Below we give the electron affinity, band gap and surface energy for 8 films that contain selenium, as calculated with PBE in Quantum ESPRESSO 7.5.

\begin{tabular}{lrrrrr}
\hline
crystal & crystal structure & film & electron affinity (eV) & band gap (eV) & surface energy (J/m²) \\
\hline
GaTlTeSe(100) & P4/mbm & 12.7 Å & 4.7 & 0.7 & 0.12 \\
CoSe2(001) & Pa-3 & 5.8 Å & 4.6 & 0.3 & 0.39 \\
CdHgSeS(11-20) & P3m1 & 6.5 Å & 4.4 & 1.5 & 0.19 \\
CdSn2Te2Se(010) & P2\_1/m & 4.4 Å & 4.1 & 0.9 & 0.09 \\
BiSb3Te3Se3(010) & Cm & 8.3 Å & 4.0 & 0.9 & 0.21 \\
MgCd4Se5(11-20) & R3m & 4.4 Å & 3.8 & 2.0 & 0.24 \\
Cd4Se3S(010) & Cm & 4.3 Å & 3.8 & 2.2 & 0.21 \\
NaBiSeS(11-20) & R3m & 8.3 Å & 3.1 & 1.7 & 0.34 \\
\hline
\end{tabular}

- The electron affinity and the band gap run in opposite directions: where the electron affinity is larger, the band gap is usually smaller.
- CdHgSeS(11-20) and BiSb3Te3Se3(010) illustrate a departure: the electron affinity is 4.4 eV for CdHgSeS(11-20) and 4.0 eV for BiSb3Te3Se3(010), but the band gap of CdHgSeS(11-20) (1.5 eV) is larger than that of BiSb3Te3Se3(010) (0.9 eV).
- For the 3 entries that contain sulfur, the average electron affinity comes to 3.8 eV, while the remaining entries average 4.2 eV.